Given below: surface energy, work function and density of states near the Fermi level of 8 films with (100) faces. All values were calculated with PBEsol, using SIESTA.

| crystal | crystal structure | film | surface energy (J/m²) | work function (eV) | DOS within 0.2 eV of the Fermi level (states/eV per atom) |
|---|---|---|---|---|---|
| YNi2Si2(100) | I4/mmm | 7.9 Å | 2.156 | 4.0 | 0.7 |
| NiGe(100) | Pnma | 8.0 Å | 2.117 | 4.6 | 0.5 |
| Al4Ni3Pt(100) | Cmmm | 5.8 Å | 2.467 | 4.0 | 0.5 |
| LaMnSi(100) | P4/nmm | 6.0 Å | 1.470 | 2.4 | 0.9 |
| Zr2Pd(100) | I4/mmm | 8.3 Å | 2.244 | 3.1 | 1.0 |
| Hf2In5(100) | P4/mbm | 15.3 Å | 1.419 | 3.6 | 0.7 |
| TiCd(100) | P4/nmm | 7.2 Å | 1.811 | 3.2 | 1.3 |
| Pt2SiGe(100) | Pmn2_1 | 5.4 Å | 1.678 | 4.7 | 0.4 |

In most cases, the crystal with the larger work function has the lower density of states near the Fermi level. This does not hold for TiCd(100) and LaMnSi(100). The work function of TiCd(100), 3.2 eV, exceeds the 2.4 eV of LaMnSi(100), but the density of states near the Fermi level of TiCd(100) is higher: 1.3 states/eV per atom against 0.9 states/eV per atom. Of the crystals, 3 contain nickel. Their mean density of states near the Fermi level is 0.6 states/eV per atom, against 0.9 states/eV per atom for the others. Density of states near the Fermi level: maximum 1.3 states/eV per atom (TiCd(100)), minimum 0.4 states/eV per atom (Pt2SiGe(100)).